# Crystals that contain chlorine: band gaps

We calculate the band gaps of 19 crystals that contain chlorine with LDA in VASP and collect the values in the table below. A relaxation with PBEsol provides the crystal structures used here. The mean atomic mass does not come from the calculations. It follows from the formula. Compared with measurement, LDA usually underestimates band gaps.

\begin{tabular}{lrrr}
\hline
crystal & structure & mean atomic mass (u) & band gap (eV) \\
\hline
Li4NCl & R-3m & 12.87 & 1.68 \\
KCl & rock salt & 37.27 & 4.82 \\
RbHf2PCl6 & P4/mmm & 68.61 & 0.00 \\
Sc7Cl10 & C2/m & 39.36 & 0.00 \\
Ca2SbCl & P3m1 & 59.34 & 1.23 \\
Cs2AlCuCl6 & P-3m1 & 56.90 & 2.15 \\
RbZr2PCl6 & P4/mmm & 51.16 & 0.00 \\
Li2AsCl & P-6m2 & 31.06 & 0.00 \\
Zn3CrAs2Cl2 & Cmm2 & 58.61 & 0.00 \\
Rb4HCl3 & P4/mmm & 56.15 & 2.86 \\
K3Na2Cl5 & Immm & 34.05 & 4.70 \\
CuAgBrCl & P3m1 & 71.69 & 0.27 \\
RbSn2PCl6 & P4/mmm & 56.66 & 0.00 \\
TaNbCl8 & P422 & 55.75 & 0.00 \\
Cs4ZnCl6 & Im-3m & 73.61 & 3.64 \\
Rb2SnCl6 & Fm-3m & 55.82 & 2.32 \\
Rb2InAgCl6 & Fm-3m & 60.63 & 0.67 \\
CsPbCl3 & cubic perovskite & 89.29 & 1.72 \\
Li3ICl2 & I4/mmm & 36.44 & 4.32 \\
\hline
\end{tabular}

The mean atomic mass and the band gap show no clear relation in this table.